## Calculated density and mean nearest-neighbour distance of crystals of two elements

The table below lists the calculated density and mean nearest-neighbour distance of 14 crystals of two elements, obtained with N12 in VASP. The mean atomic mass is not a calculated result: it follows directly from the formula.

| crystal | structure | density (g/cm³) | mean nearest-neighbour distance (Å) | mean atomic mass (u) |
|---|---|---|---|---|
| SiO2 | C222_1 | 2.08 | 1.59 | 20 |
| GeN2 | Pa-3 | 6.65 | 1.62 | 34 |
| AlN | wurtzite | 3.37 | 1.87 | 20 |
| AlN | zinc blende | 3.37 | 1.87 | 20 |
| AlN | NiAs type | 4.16 | 2.02 | 20 |
| InN | zinc blende | 6.94 | 2.16 | 64 |
| CoSi | P2_13 | 6.71 | 2.31 | 44 |
| GaAs | Pa-3 | 5.82 | 2.41 | 72 |
| GaAs | zinc blende | 5.33 | 2.45 | 72 |
| PdRu | P-3m1 | 12.19 | 2.63 | 104 |
| K2O | rutile | 2.04 | 2.63 | 31 |
| GaSb | zinc blende | 5.56 | 2.65 | 96 |
| NbPd7 | I4/mmm | 11.60 | 2.74 | 105 |
| AuRh | P4/mmm | 16.12 | 2.79 | 150 |

As a rule, though not without exceptions, a higher mean atomic mass goes together with a larger mean nearest-neighbour distance in this table. Compare GeN2 with AlN (NiAs type). With 34 u against 20 u, GeN2 has the higher mean atomic mass, and still its mean nearest-neighbour distance is smaller: 1.62 Å against 2.02 Å. Turning to InN and K2O, we meet another exception. The mean atomic mass is higher for InN (64 u) than for K2O (31 u), yet the mean nearest-neighbour distance of InN is smaller, at 2.16 Å compared with 2.63 Å for K2O. The mean nearest-neighbour distance ranges from 1.59 Å for SiO2 up to 2.79 Å for AuRh.